Calculations with LAK in VASP 6.6.1 were carried out for 8 point defects in crystals that contain chromium, and the resulting maximum atomic spin moment and gap between filled and empty levels are tabulated below. All structures used here had been relaxed beforehand, with r2SCAN.

\begin{tabular}{lrrrr}
\hline
crystal & crystal structure & defect & max. spin moment of an atom (μB) & gap between filled and empty levels (eV) \\
\hline
CrClO & – & 25\% N, sheet & 2.8 & 0.06 \\
CrF3 & R-3c & Zn-doped, cell of 32 atoms & 2.8 & 0.00 \\
Rb3Cr2Cl9 & P6\_3/mmc & Br-doped, cell of 28 atoms & 2.9 & 2.59 \\
MgCr2S4 & spinel & 12.5\% Pd & 3.1 & 0.05 \\
CrCuS2 & R3m & S-on-Cu antisite, cell of 28 atoms & 3.1 & 0.00 \\
CrGaO3 & R3c & 25\% Ge & 3.2 & 0.00 \\
Cr2CdS4 & spinel & Fe-doped, cell of 28 atoms & 3.5 & 0.70 \\
ZrCrO3 & Pnma & 8.33\% N & 3.6 & 0.00 \\
\hline
\end{tabular}

No clear relation between the gap between filled and empty levels and the maximum atomic spin moment can be seen in this table.